### A comparison of gap between filled and empty levels, outward shift of the neighbours and maximum shift of a host atom across point defects in crystals that contain indium

For this report I calculated the gap between filled and empty levels, outward shift of the neighbours and maximum shift of a host atom of 10 point defects in crystals that contain indium, using PBEsol in VASP, and the results are gathered in the table below.

```
crystal      crystal structure                                                      defect  gap between filled and empty levels (eV)  mean outward shift of neighbours (Å)  max. shift of a host atom (Å)
MgAlInO4                   R3m                         In-on-Al antisite, cell of 28 atoms                                       2.4                                  0.18                            0.2
GaInO3                     R32                         In-on-Ga antisite, cell of 40 atoms                                       1.6                                  0.12                            0.2
AlIn5As2P4                P3m1           P-on-As antisite (next to 4 In), cell of 36 atoms                                       0.5                                 −0.06                            0.1
GaInN2                   P-4m2                          N-on-Ga antisite, cell of 32 atoms                                       0.5                                  0.12                            0.4
Ga3In2As3P2                 Cm  As-on-Ga antisite (next to 2 As and 2 P), cell of 30 atoms                                       0.4                                  0.12                            0.1
In4SbAs3                 P-43m                         As-on-In antisite, cell of 32 atoms                                       0.1                                 −0.04                            0.2
AlGaIn3As5                 R3m        As vacancy (next to 1 Al and 3 In), cell of 29 atoms                                       0.0                                 −0.35                            0.5
Ga4In4SbAs7               Amm2                  As vacancy (site 3 of 5), cell of 31 atoms                                       0.0                                 −0.23                            0.5
InAlSb2                   P3m1                                Al vacancy, cell of 35 atoms                                       0.0                                 −0.38                            1.1
AlIn6As6P                   Cm                  In vacancy (site 5 of 6), cell of 27 atoms                                       0.0                                 −0.41                            0.5
```

In most cases a larger outward shift of the neighbours goes with a larger gap between filled and empty levels. One exception concerns the As-on-Ga antisite in Ga3In2As3P2 and the P-on-As antisite in AlIn5As2P4. The outward shift of the neighbours is larger for the As-on-Ga antisite in Ga3In2As3P2 (0.12 Å) than for the P-on-As antisite in AlIn5As2P4 (−0.06 Å), while the gap between filled and empty levels of the As-on-Ga antisite in Ga3In2As3P2, at 0.4 eV, is smaller than that of the P-on-As antisite in AlIn5As2P4, at 0.5 eV. For the 6 crystals that contain arsenic, the average gap between filled and empty levels comes to 0.2 eV, against 1.1 eV for the remaining crystals.